This report covers 6 films with (11-20) faces that contain palladium. Their mean nearest-neighbour distance, density of states near the Fermi level and net spin moment per atom were obtained from PBEsol calculations carried out with VASP 6.6.1.

| crystal | crystal structure | film | mean nearest-neighbour distance (Å) | DOS within 0.2 eV of the Fermi level (states/eV per atom) | net moment per atom (μB) |
|---|---|---|---|---|---|
| FeCo3Pd2(11-20) | – | 8 Å, Fe at the surface | 2.39 | 1.09 | 1.5 |
| CoPd(11-20) | WC type | 6.6 Å | 2.42 | 1.34 | 1.1 |
| Co3Ag2Pd(11-20) | – | 8 Å, Pd at the surface | 2.44 | 1.12 | 0.9 |
| CoNiPd(11-20) | P3m1 | 5.2 Å | 2.38 | 1.23 | 1.0 |
| MnPdTe2(11-20) | P-3m1 | 6.2 Å | 2.64 | 0.51 | 0.8 |
| NiPd(11-20) | WC type | 8.0 Å | 2.44 | 1.64 | 0.5 |

The largest mean nearest-neighbour distance belongs to MnPdTe2(11-20) (2.64 Å), the smallest mean nearest-neighbour distance to CoNiPd(11-20) (2.38 Å). The net spin moment per atom and the mean nearest-neighbour distance broadly run against each other here. Where the net spin moment per atom is larger, the mean nearest-neighbour distance is mostly smaller. An example that breaks the trend is FeCo3Pd2(11-20), which has a larger net spin moment per atom than CoNiPd(11-20) (1.5 μB and 1.0 μB) but a mean nearest-neighbour distance that is larger (2.39 Å and 2.38 Å).